For 10 crystals that contain thallium we list here the mean nearest-neighbour distance, formation energy and band gap, which were obtained from calculations with LDA, carried out in Quantum ESPRESSO 7.5. The mean atomic mass in the table is not a result of the calculations but follows directly from the chemical formula.

```json
[
  {"crystal": "Tl3Pb (P6_3/mmc)", "mean atomic mass (u)": 205.1, "mean nearest-neighbour distance (Å)": 3.3629, "formation energy (eV/atom)": 0.01, "band gap (eV)": 0.000},
  {"crystal": "RbTlO2 (R-3m)", "mean atomic mass (u)": 80.5, "mean nearest-neighbour distance (Å)": 2.4229, "formation energy (eV/atom)": -1.29, "band gap (eV)": 1.017},
  {"crystal": "TlSbTe2 (R-3m)", "mean atomic mass (u)": 145.3, "mean nearest-neighbour distance (Å)": 3.1033, "formation energy (eV/atom)": -0.19, "band gap (eV)": 0.000},
  {"crystal": "Tl2BiSb (P-4m2)", "mean atomic mass (u)": 184.9, "mean nearest-neighbour distance (Å)": 2.8756, "formation energy (eV/atom)": 0.20, "band gap (eV)": 0.000},
  {"crystal": "NaTlO2 (R-3m)", "mean atomic mass (u)": 64.8, "mean nearest-neighbour distance (Å)": 2.3157, "formation energy (eV/atom)": -1.33, "band gap (eV)": 0.688},
  {"crystal": "KTlO2 (R-3m)", "mean atomic mass (u)": 68.9, "mean nearest-neighbour distance (Å)": 2.3865, "formation energy (eV/atom)": -1.34, "band gap (eV)": 1.026},
  {"crystal": "Tl3Ge (P6_3/mmc)", "mean atomic mass (u)": 171.4, "mean nearest-neighbour distance (Å)": 3.2190, "formation energy (eV/atom)": 0.17, "band gap (eV)": 0.000},
  {"crystal": "Cs2Tl2Br3F3 (R3m)", "mean atomic mass (u)": 97.1, "mean nearest-neighbour distance (Å)": 2.5814, "formation energy (eV/atom)": -1.87, "band gap (eV)": 1.869},
  {"crystal": "MgTl3 (P6_3/mmc)", "mean atomic mass (u)": 159.4, "mean nearest-neighbour distance (Å)": 3.2647, "formation energy (eV/atom)": -0.01, "band gap (eV)": 0.000},
  {"crystal": "InTlSe2 (I4/mcm)", "mean atomic mass (u)": 119.3, "mean nearest-neighbour distance (Å)": 2.7800, "formation energy (eV/atom)": -0.47, "band gap (eV)": 0.183}
]
```

The largest mean nearest-neighbour distance in the table belongs to Tl3Pb and the smallest to NaTlO2, the two values being 3.3629 Å and 2.3157 Å. The mean atomic mass broadly follows the mean nearest-neighbour distance, so that crystals whose mean nearest-neighbour distance is larger tend to have a mean atomic mass that is higher too. Compare MgTl3 and Tl2BiSb. Although the mean nearest-neighbour distance of MgTl3 is larger (3.2647 Å against 2.8756 Å), its mean atomic mass (159.4 u) is lower than the 184.9 u of Tl2BiSb. The series NaTlO2 2.3157 Å, KTlO2 2.3865 Å, RbTlO2 2.4229 Å differs only in one element, taken from successively lower rows of the same group, and the mean nearest-neighbour distance grows at every step.